A comparison of effective hole mass, effective electron mass and minimum direct gap across single layers

The table below lists the effective hole mass, effective electron mass and minimum direct gap of 6 single layers, all calculated with PBE in GPAW 26.7.0. The geometries come from an earlier relaxation with r2SCAN.

| crystal | hole mass (mₑ) | electron mass (mₑ) | minimum direct gap (eV) |
|---|---|---|---|
| CdSnS2 | 0.65 | 0.38 | 2.054 |
| CdSnSe2 | 0.76 | 0.32 | 1.768 |
| CdSnTe2 | 0.78 | 0.32 | 1.300 |
| VReTe4 | 1.15 | 0.80 | 0.726 |
| VReSe4 | 1.49 | 0.60 | 1.075 |
| VReS4 | 3.03 | 0.52 | 1.313 |

Crystals whose minimum direct gap is larger mostly turn out to have a smaller effective electron mass. CdSnS2 goes against this. Its minimum direct gap is larger than that of CdSnTe2 (2.054 eV against 1.300 eV), yet its effective electron mass is larger (0.38 mₑ against 0.32 mₑ). For the 3 crystals that contain rhenium, the average minimum direct gap comes to 1.038 eV, against 1.707 eV for the remaining crystals.